Below are 9 films that contain sulfur. For each, the table gives band gap, ionisation energy and electron affinity, calculated with PBE+D3 in CP2K. Each crystal structure was first relaxed with PBE, then used in these calculations.

| crystal | crystal structure | film | band gap (eV) | ionisation energy (eV) | electron affinity (eV) |
|---|---|---|---|---|---|
| BaSeS(010) | Cc | 7.4 Å | 1.0 | 3.7 | 2.78 |
| NaLiAl2S4(11-20) | P3m1 | 9.6 Å | 2.2 | 5.8 | 3.60 |
| Li4SiGeS6(010) | Cm | 11.8 Å | 2.4 | 6.0 | 3.64 |
| Cd5Te4S(11-20) | R3m | 9.2 Å | 1.4 | 5.4 | 4.00 |
| AgPS3(110) | C2/m | 5.7 Å | 1.6 | 5.7 | 4.17 |
| CuSbS2(010) | Pnma | 7.7 Å | 0.7 | 5.1 | 4.34 |
| AlInS3(10-10) | R-3 | 3.7 Å | 1.9 | 6.4 | 4.48 |
| Cd3HgSe2S2(010) | Cm | 10.8 Å | 1.2 | 5.7 | 4.52 |
| CuAgAs2S2(100) | Pmn2_1 | 3.9 Å | 0.3 | 5.2 | 4.80 |

Band gap and ionisation energy tend to move together. Where the band gap is larger, the ionisation energy is mostly higher. One exception is BaSeS(010) compared with CuAgAs2S2(100). The band gap of BaSeS(010) is larger (1.0 eV against 0.3 eV). Its ionisation energy, 3.7 eV, is still lower than the 5.2 eV of CuAgAs2S2(100). Compare the two ends. Li4SiGeS6(010) shows the largest band gap, 2.4 eV. CuAgAs2S2(100) shows the smallest band gap, 0.3 eV.